Calculated shear modulus and static permittivity of crystals that contain magnesium

The following values of shear modulus and static permittivity were calculated for 8 crystals that contain magnesium with PBEsol, using the unnamed code.

| crystal | shear modulus (GPa) | static relative permittivity |
|---|---|---|
| MgZnIn4O8 (F-43m) | 59.49 | 10.54 |
| MgGa2Te3Se (P1) | 16.10 | 11.59 |
| Mg2AlAgSe4 (I-42m) | 16.18 | 8.18 |
| Mg3Si2GeP3N3 (P31m) | 42.68 | 10.63 |
| MgZnO2 (P-4m2) | 42.42 | 7.59 |
| MgCO3 (R-3c) | 65.76 | 6.90 |
| MgCu2SiS4 (I-42m) | 30.14 | 9.15 |
| Mg3ZnO4 (Cmmm) | 105.48 | 13.19 |

Mg3ZnO4 shows the highest shear modulus, 105.48 GPa, while MgGa2Te3Se shows the lowest shear modulus, 16.10 GPa. The shear modulus and the static permittivity show no clear relation in this table. Although MgGa2Te3Se and Mg2AlAgSe4 differ little in shear modulus, with 16.10 GPa and 16.18 GPa, the static permittivity is 11.59 for MgGa2Te3Se and 8.18 for Mg2AlAgSe4. Crystals that contain oxygen, 4 in number, average a shear modulus of 68.29 GPa. The rest average 26.27 GPa.